For 15 crystals that contain magnesium, the mean nearest-neighbour distance, minimum direct gap and density given below were obtained from PBEsol+D3 calculations carried out in SIESTA. The mean atomic mass is included for reference. It is derived from the formula rather than from the calculations.

| crystal | structure | mean nearest-neighbour distance (Å) | minimum direct gap (eV) | mean atomic mass (u) | density (g/cm³) |
|---|---|---|---|---|---|
| Mg5ZnO6 | Cmmm | 2.099 | 3.89 | 24 | 4.19 |
| MgO2 | Pa-3 | 1.688 | 3.91 | 19 | 3.29 |
| MgAl2O4 | spinel | 1.928 | 5.20 | 20 | 3.54 |
| Mg2HgSe2S | I-4m2 | 2.518 | 1.27 | 73 | 4.81 |
| MgSe | zinc blende | 2.564 | 2.72 | 52 | 3.30 |
| MgCd2S3 | P3m1 | 2.474 | 1.72 | 58 | 4.04 |
| MgZn7O8 | R3m | 1.961 | 0.96 | 38 | 5.43 |
| Mg3CdSe4 | Amm2 | 2.554 | 1.92 | 63 | 3.81 |
| KMgF3 | cubic perovskite | 2.157 | 7.46 | 24 | 3.16 |
| Mg5ZnO6 | C2/m | 2.100 | 3.91 | 24 | 4.19 |
| NaMgF3 | Pnma | 2.052 | 6.77 | 21 | 3.04 |
| MgZnO2 | Cm | 1.967 | 1.89 | 30 | 4.28 |
| MgZnO2 | I4_1/amd | 2.093 | 3.27 | 30 | 5.37 |
| MgCdCl4 | P2/m | 2.537 | 3.89 | 46 | 3.40 |
| MgGeN2 | R-3m | 2.085 | 2.66 | 31 | 5.46 |

Minimum direct gap and mean atomic mass are negatively correlated in this set: crystals whose minimum direct gap is larger mostly have a lower mean atomic mass. This does not apply to every pair. Mg3CdSe4 has a larger minimum direct gap than MgZn7O8 (1.92 eV and 0.96 eV) and nevertheless a higher mean atomic mass (63 u and 38 u). Mg3CdSe4 and MgZnO2 (Cm) have nearly the same minimum direct gap (1.92 eV and 1.89 eV) but clearly different mean atomic masses (63 u and 30 u).